Using SIESTA and PBEsol, I worked out the surface energy, density of states near the Fermi level and work function of 12 films that contain nickel. The results are gathered in the table.

| crystal | crystal structure | film | surface energy (J/m²) | DOS within 0.2 eV of the Fermi level (states/eV per atom) | work function (eV) |
|---|---|---|---|---|---|
| CoNiAs2(001) | Pnnm | 12.7 Å | 1.45 | 0.633 | 4.9 |
| CoNi(110) | P4/mmm | 5.1 Å | 3.27 | 1.572 | 4.5 |
| NiPdGe2(100) | Pmn2_1 | 8.8 Å | 1.63 | 0.488 | 4.5 |
| FeNiPt(11-20) | P3m1 | 6.6 Å | 2.59 | 0.976 | 4.5 |
| NiPdSi4(11-20) | R-3m | 3.9 Å | 1.30 | 0.365 | 4.4 |
| GaNi2As(010) | Pmc2_1 | 17.0 Å | 1.78 | 0.380 | 4.3 |
| NiGe(001) | Pnma | 11.5 Å | 1.84 | 0.467 | 4.3 |
| Fe3Ni2(110) | I4/mmm | 7.1 Å | 3.12 | 1.010 | 4.2 |
| Fe3NiB2(110) | Fmm2 | 3.6 Å | 3.08 | 0.725 | 4.2 |
| Al4Ni3(001) | C2/m | 13.5 Å | 1.80 | 0.526 | 4.2 |
| Fe2Ni(110) | I4/mmm | 6.9 Å | 3.10 | 1.051 | 4.2 |
| Zr2InNi2(100) | P4/mbm | 7.1 Å | 2.28 | 0.992 | 3.4 |

CoNi(110) has the highest density of states near the Fermi level here (1.572 states/eV per atom), while NiPdSi4(11-20) sits at the other end with 0.365 states/eV per atom. I see a general tendency for the surface energy to be higher when the density of states near the Fermi level is higher. It is a tendency, not a law. The tendency does not hold for CoNiAs2(001) compared with NiGe(001). Although the density of states near the Fermi level of CoNiAs2(001) is higher (0.633 states/eV per atom against 0.467 states/eV per atom), its surface energy, 1.45 J/m², is lower than the 1.84 J/m² of NiGe(001). For Fe3Ni2(110) and Zr2InNi2(100), the densities of states near the Fermi level of 1.010 states/eV per atom and 0.992 states/eV per atom are practically the same, while the surface energies of 3.12 J/m² and 2.28 J/m² differ clearly.